Substitution energy and distance to the site's neighbours of indium-doped crystals that contain germanium

For 11 indium-doped crystals that contain germanium, substitution energy and distance to the site's neighbours as calculated with PET-MAD-S 1.6 using UPET 0.3.1.

```
crystal    crystal structure                      defect  substitution energy (eV)  mean distance to neighbours (Å)
GeSb2Te4                R-3m  In-doped, cell of 28 atoms                     −0.98                           3.0149
Pt2SiGe                   Pm  In-doped, cell of 32 atoms                     −0.26                           2.8014
SiGe3Sn2                P3m1  In-doped, cell of 36 atoms                     −0.13                           2.6320
Si3Ge3SnC               Pmm2  In-doped, cell of 32 atoms                     −0.05                           2.5998
SiGe7                   P3m1  In-doped, cell of 32 atoms                      0.37                           2.5593
Si3Ge4                   R3m  In-doped, cell of 42 atoms                      0.76                           2.5587
Mg2Ge           antifluorite  In-doped, cell of 48 atoms                      1.13                           2.7990
SiGe2C3                   Cm  In-doped, cell of 36 atoms                      1.15                           2.2130
Hf2Ge                 I4/mcm  In-doped, cell of 24 atoms                      1.79                           2.8521
GeO2                P4_2/mnm  In-doped, cell of 24 atoms                      2.75                           2.0729
Si3GeO8                 Cmmm  In-doped, cell of 24 atoms                      6.75                           2.0506
```

In-doped GeSb2Te4 has the largest distance to the site's neighbours (3.0149 Å), and In-doped Si3GeO8 has the smallest distance to the site's neighbours (2.0506 Å). On the whole, the higher the substitution energy, the smaller the distance to the site's neighbours. An exception is In-doped Hf2Ge: its substitution energy is higher than that of In-doped Si3Ge3SnC (1.79 eV against −0.05 eV), yet its distance to the site's neighbours is larger (2.8521 Å against 2.5998 Å). In-doped Mg2Ge and In-doped SiGe2C3 have nearly the same substitution energy (1.13 eV, 1.15 eV) but clearly different distance to the site's neighbours (2.7990 Å, 2.2130 Å).